Elastic constant C11 and shear modulus for crystals that contain tantalum

Below are the elastic constant C11 and shear modulus of 15 crystals that contain tantalum. These were computed, not measured. We used PET-OMAD-S as run in UPET. The mean atomic mass in the table followed directly from each formula.

| crystal | structure | C11 (GPa) | mean atomic mass (u) | shear modulus (GPa) |
|---|---|---|---|---|
| TaSi5C6 | P3m1 | 412.43 | 32.79 | 98.5 |
| Ta3WSi4C8 | I-4m2 | 337.74 | 58.44 | 70.5 |
| Cs3TaO8 | I-42m | 64.57 | 58.97 | 11.1 |
| ZrTi2Ta2Si5 | R3m | 198.10 | 68.93 | 45.5 |
| BaTaO3 | cubic perovskite | 377.76 | 73.26 | 95.0 |
| Hf5TaCN5 | P3m1 | 445.18 | 96.29 | 150.2 |
| TaNbNi2 | P4/mmm | 286.31 | 97.81 | 65.5 |
| TaWMoAs3 | P3m1 | 255.88 | 114.25 | 98.6 |
| TaMo3 | P4/mmm | 398.17 | 117.20 | 84.0 |
| Ta3SiGe2 | P-3m1 | 227.38 | 119.37 | 47.8 |
| TaFeSb | half-Heusler | 300.14 | 119.52 | 76.4 |
| TaGe | rock salt | 336.77 | 126.79 | 49.2 |
| Ta3Al | Pm-3n | 308.40 | 142.46 | 65.7 |
| Ta6AlSb | Pm-3 | 333.17 | 154.31 | 80.0 |
| TaW7 | Im-3m | 420.57 | 183.48 | 111.8 |

The shear modulus was highest for Hf5TaCN5 (150.2 GPa) and lowest for Cs3TaO8 (11.1 GPa). We saw a tendency in the table. Where the elastic constant C11 was higher, the shear modulus was mostly higher too. Ta3WSi4C8 went against this. Its elastic constant C11 was higher than that of TaWMoAs3 (337.74 GPa against 255.88 GPa). Yet its shear modulus was lower: 70.5 GPa against 98.6 GPa. TaGe and TaFeSb also broke the trend. The elastic constant C11 of TaGe was 336.77 GPa, and that of TaFeSb was 300.14 GPa. So TaGe had the higher elastic constant C11. Even so, its shear modulus of 49.2 GPa was lower than the 76.4 GPa of TaFeSb. The 3 crystals that contain carbon had a mean shear modulus of 106.4 GPa. The others averaged 69.2 GPa.